## Crystals of space group P6/mmm: volume per atom and net spin moment per atom outside the frozen 4f shells

The following table collects the volume per atom and net spin moment per atom outside the frozen 4f shells for 11 crystals of space group P6/mmm. Every entry comes from a calculation with PBE in VASP 6.6.1. With PBE, calculated volumes are usually slightly larger than measured ones, so the densities come out slightly low.

```
crystal      volume per atom (Å³)  net moment per atom, without frozen 4f (μB)
ErNi6Si2Ge4                  13.5                                        0.000
DyGa3Ni2                     15.8                                        0.000
TbGa2Ni3                     15.1                                        0.000
ErCo6Ge4Sn2                  14.5                                        0.000
TbGa2Co3                     14.9                                        0.167
HoGa2Co3                     14.8                                        0.177
Ho3Co11C4                    11.4                                        0.271
Nd3Co11B4                    12.3                                        0.400
SmCo4C                       12.3                                        0.473
PrCo4B                       12.9                                        0.610
Nd5Co21B4                    13.1                                        0.722
```

As a rule, a larger net spin moment per atom outside the frozen 4f shells tends to come with a smaller volume per atom in this table, though not in every case. A departure from this is found for Nd5Co21B4 and Ho3Co11C4. Although the net spin moment per atom outside the frozen 4f shells of Nd5Co21B4 is larger (0.722 μB versus 0.271 μB), its volume per atom is larger (13.1 Å³ versus 11.4 Å³). If we sort by volume per atom, DyGa3Ni2 comes out on top with 15.8 Å³ and Ho3Co11C4 ends up last with 11.4 Å³.